Crystals of space group P4/mmm compared by volume per atom and density

We calculated the volume per atom and density of 8 crystals of space group P4/mmm with PBE in the unnamed plane-wave code, and the table summarizes the results. The mean atomic mass in the table is not a result of the calculations. It follows directly from the formula.

| crystal | volume per atom (Å³) | mean atomic mass (u) | density (g/cm³) |
|---|---|---|---|
| LiTaH4 | 11.7 | 32.0 | 4.6 |
| MgSnO2 | 13.8 | 43.8 | 5.3 |
| Mo2C3 | 12.1 | 45.6 | 6.2 |
| Cd3CuO | 19.9 | 83.4 | 6.9 |
| Ba2TeS | 39.0 | 108.6 | 4.6 |
| Ta5Br3 | 23.8 | 143.1 | 10.0 |
| MgW7 | 16.4 | 163.9 | 16.6 |
| Pb | 34.5 | 207.2 | 10.0 |

The mean atomic mass and the volume per atom tend to go together in this table: a higher mean atomic mass usually comes with a larger volume per atom. The trend does not hold for MgW7 and Ba2TeS. The mean atomic mass is 163.9 u for MgW7 and 108.6 u for Ba2TeS, while the volume per atom is 16.4 Å³ and 39.0 Å³ respectively, so the volume per atom of MgW7 is smaller. The volume per atom is largest for Ba2TeS (39.0 Å³) and smallest for LiTaH4 (11.7 Å³).

PBE usually gives volumes slightly larger than measured, and so densities slightly too low.